The table lists 12 crystals that contain magnesium with their longitudinal speed of sound, maximum zone-centre phonon frequency without LO shift, elastic constant C13 and Debye temperature. All values were calculated with MACE-MPA-0+D3(BJ) in MACE 0.3.16.

| crystal | longitudinal speed of sound (km/s) | max. phonon at Γ, no LO shift (cm⁻¹) | C13 (GPa) | elastic Debye temperature (K) |
|---|---|---|---|---|
| MgCd4Te2Se3 (R3m) | 3.341 | 252.2 | 29.13 | 163.4 |
| MgCu2GeTe4 (I-4) | 3.447 | 249.9 | 43.37 | 168.8 |
| Mg3Cd3Se5S (P3m1) | 3.892 | 351.1 | 32.64 | 198.8 |
| LiMg2AlSe4 (I-42m) | 4.576 | 360.6 | 40.60 | 268.7 |
| MgZnCdO3 (P3m1) | 5.395 | 587.5 | 80.09 | 337.2 |
| MgZn2CdO4 (R3m) | 5.503 | 596.7 | 83.55 | 349.6 |
| Mg2Zn5O7 (R3m) | 6.311 | 588.4 | 88.44 | 432.8 |
| MgSc2SiO6 (P-6m2) | 8.019 | 1030.7 | 122.20 | 547.5 |
| MgSiO3 (R-3c) | 7.637 | 1028.7 | 37.87 | 644.8 |
| Mg2TiGeO6 (R3) | 8.068 | 700.6 | 81.79 | 690.1 |
| MgTiO3 (R3c) | 8.383 | 802.3 | 91.58 | 699.3 |
| Li2MgO2 (P-3m1) | 9.131 | 585.9 | 58.82 | 892.5 |

Crystals with a higher longitudinal speed of sound tend to have a higher maximum zone-centre phonon frequency without LO shift as well. The rule is not strict. Li2MgO2 and MgSiO3 break the pattern. With 9.131 km/s against 7.637 km/s, Li2MgO2 has the higher longitudinal speed of sound. Its maximum zone-centre phonon frequency without LO shift of 585.9 cm⁻¹ is lower than the 1028.7 cm⁻¹ of MgSiO3. For the 8 crystals that contain oxygen, the maximum zone-centre phonon frequency without LO shift averages 740.1 cm⁻¹. For all the others it averages 303.4 cm⁻¹.